Overview of density of states near the Fermi level and work function for films with (11-20) faces

This page gives calculated density of states near the Fermi level and work function for 11 films with (11-20) faces. The calculations were done in CP2K at the optB88-vdW level. The structures used here come from an earlier relaxation with PBEsol.

| crystal | crystal structure | film | DOS within 0.2 eV of the Fermi level (states/eV per atom) | work function (eV) |
|---|---|---|---|---|
| CdAu(11-20) | R-3m | 6.0 Å | 0.37 | 4.40 |
| TiNb3CN3(11-20) | R3m | 7.7 Å | 0.41 | 3.95 |
| AgInTe2(11-20) | R-3m | 6.3 Å | 0.55 | 4.84 |
| ZrHfN2(11-20) | P-6m2 | 6.3 Å | 0.55 | 3.96 |
| RuMoN2(11-20) | P6_3/mmc | 7.1 Å | 0.58 | 4.97 |
| VMoN2(11-20) | P-6m2 | 5.6 Å | 0.61 | 4.34 |
| ZrWC2(11-20) | P-6m2 | 9.1 Å | 0.62 | 3.66 |
| Nb2CN(11-20) | P-6m2 | 4.5 Å | 0.74 | 4.27 |
| TiTaC(11-20) | P3m1 | 7.6 Å | 0.76 | 3.58 |
| SrHfBiSb(11-20) | R3m | 6.4 Å | 0.93 | 3.72 |
| YZrHCl(11-20) | R3m | 3.5 Å | 1.03 | 3.24 |

On the whole, the work function and the density of states near the Fermi level move in opposite directions: a larger work function tends to come with a lower density of states near the Fermi level. RuMoN2(11-20) and TiNb3CN3(11-20) do not follow this. The work function of RuMoN2(11-20) is larger (4.97 eV versus 3.95 eV), but its density of states near the Fermi level of 0.58 states/eV per atom is higher than the 0.41 states/eV per atom of TiNb3CN3(11-20). In terms of work function, YZrHCl(11-20) sits at the low end with 3.24 eV and RuMoN2(11-20) at the high end with 4.97 eV.